The change in volume per atom and distance to the site's neighbours shown in the table for 13 point defects in crystals that contain lead are not measured but computed, using MACE-MPA-0 as implemented in MACE 0.3.16.

```
crystal	crystal structure	defect	change in volume (%)	mean distance to neighbours (Å)
NbPbO3	cubic perovskite	25% In	-0.194	2.9597
Si2PbC3	P3m1	5.56% B	1.256	1.9850
Sn3PbTe4	Cmmm	Sb-doped, cell of 32 atoms	0.014	3.1467
Si4PbC5	R3m	B-doped, cell of 30 atoms	0.111	1.9765
PbTiO3	P4mm	5.56% N	-1.309	1.7575
SiPbC2	P3m1	6.25% N	-0.742	1.7940
PbO2	rutile	S-doped, cell of 24 atoms	3.811	2.5724
La5Pb3	P6_3/mcm	8.33% Cd	-0.402	3.5854
Nb4Co4Sn3Pb	P-43m	Al-doped, cell of 24 atoms	-1.084	2.5409
PbF2	R-3m	12.5% Bi, −3% biaxial strain in the (111) plane	-1.269	2.3990
PbSb2S3O3	Cm	Ge-doped, cell of 27 atoms	0.600	1.8504
TaFePb2O6	Fm-3m	Zr-doped, cell of 40 atoms	1.972	2.0926
K2SiPbTe4	C2/m	25% Al	0.414	2.8722
```

Knowing the distance to the site's neighbours of a crystal in this table tells us little about its change in volume per atom, since the two are not related in any evident way. A close similarity in distance to the site's neighbours does not guarantee one in change in volume per atom. S-doped PbO2 (2.5724 Å) and Al-doped Nb4Co4Sn3Pb (2.5409 Å) are a case in point, with a change in volume per atom of 3.811 % and -1.084 %.